Comparing crystals that contain tellurium by formation energy, volume per atom and density

Using PBEsol in GPAW 26.7.0, we calculated the formation energy, volume per atom and density of 7 crystals that contain tellurium, and the results are collected in the table below. Unlike the other columns, the mean atomic mass was not calculated but simply read off the chemical formula.

```
crystal        structure  formation energy (eV/atom)  volume per atom (Å³)  mean atomic mass (u)  density (g/cm³)
Ge3Sn2TeSe2S2         Cm                     −0.2817                24.199                 80.50              5.5
YGeSbTe4           I-4m2                     −0.4619                31.037                113.39              6.1
Zn3HgTe4              Cm                     −0.3261                29.324                113.39              6.4
Ni2TeSe            P-4m2                     −0.1279                19.924                 80.99              6.8
ZnCd2Hg3Te6           P1                     −0.2686                33.066                138.13              6.9
Cd3Te2Se          I4/mmm                     −0.3083                25.343                111.90              7.3
Ta4GaTe4Se4        F-43m                     −0.5994                24.468                124.60              8.5
```

ZnCd2Hg3Te6 has the largest volume per atom in the table, 33.066 Å³, and Ni2TeSe the smallest volume per atom, 19.924 Å³. Where the volume per atom is larger, the mean atomic mass is usually higher as well. The trend is not without exceptions. The volume per atom of YGeSbTe4 is larger than that of Ta4GaTe4Se4, 31.037 Å³ compared with 24.468 Å³, but the mean atomic mass of YGeSbTe4 is lower: 113.39 u against 124.60 u. Those 4 crystals that contain selenium come out at 23.483 Å³ for the mean volume per atom, and the remaining crystals at 31.142 Å³.